This table gives calculated values of the mean nearest-neighbour distance, band gap and formation energy for 15 crystals that contain iodine, with every calculation done in VASP at the HSE06 level.

```
crystal      structure  mean nearest-neighbour distance (Å)  band gap (eV)  formation energy (eV/atom)
AgHgSI            Pmma                                2.585          2.273                       −0.35
Cd2Cu3AgI8          C2                                2.687          2.682                       −0.60
Cd2CuAg3I8          C2                                2.768          2.795                       −0.62
Li4IN             R-3m                                2.151          2.670                       −0.70
Li6I3N           P-3m1                                2.469          3.006                       −0.95
CsSnI3            Cmcm                                3.334          2.394                       −1.09
CsPbI3            Cmcm                                3.370          3.136                       −1.21
CsPbI3            Pnma                                3.340          3.255                       −1.22
Cs4Pb4I9Br3         Pm                                3.294          3.252                       −1.27
Cs2Pb2I3Br3     Pmc2_1                                3.234          3.417                       −1.33
Na2InH4IO4      P4/nmm                                1.450          4.416                       −1.33
CsPbIBr2        Pmn2_1                                3.190          3.566                       −1.37
CsCaI3            Cmcm                                3.299          4.624                       −1.84
CsBaI3            Cmcm                                3.522          4.764                       −1.97
Li6PIO5          F-43m                                1.870          6.908                       −2.22
```

In most cases, the crystals with a higher formation energy are the ones whose band gap is smaller, so the two properties tend to change in opposite directions. When Cd2CuAg3I8 and CsSnI3 are compared, the tendency is reversed: Cd2CuAg3I8 has the higher formation energy, −0.62 eV/atom against −1.09 eV/atom, yet its band gap is larger, 2.795 eV against 2.394 eV. A mean band gap of 2.583 eV is found for the 3 crystals that contain silver, against 3.784 eV for all the others.